Listed here are 9 point defects in crystals that contain magnesium with their change in volume per atom and distance to the site's neighbours, all calculated at the PET-OMat-S+D3(BJ) level using UPET.

```
crystal    crystal structure                      defect  change in volume (%)  mean distance to neighbours (Å)
MgSiN2                 I-42d                      25% Al                  3.36                            1.868
MgZnSiO4                Imma  Sb-doped, cell of 28 atoms                  5.79                            1.981
MgZn4CdO6                 Cm  Cl-doped, cell of 24 atoms                  5.82                            2.447
Mg4Te2SeS               Amm2   I-doped, cell of 32 atoms                  3.28                            2.989
MgZnCl4                P-4m2                    12.5% Se                  2.06                            2.405
MgO                rock salt   V-doped, cell of 54 atoms                  0.60                            2.152
MgZnSe2                 P3m1                      25% Ga                  0.73                            2.556
Mg2Ge           antifluorite  In-doped, cell of 24 atoms                  1.61                            2.798
MgZn2O3               Cmc2_1                     5.56% N                  0.38                            1.967
```

Cl-doped MgZn4CdO6 has the largest change in volume per atom in the table (5.82 %), and MgZn2O3 with 5.56% N the smallest change in volume per atom (0.38 %). The change in volume per atom and the distance to the site's neighbours do not appear to be related here in any clear way. Sb-doped MgZnSiO4 and Cl-doped MgZn4CdO6 have nearly the same change in volume per atom (5.79 % and 5.82 %) but clearly different distances to the site's neighbours (1.981 Å and 2.447 Å).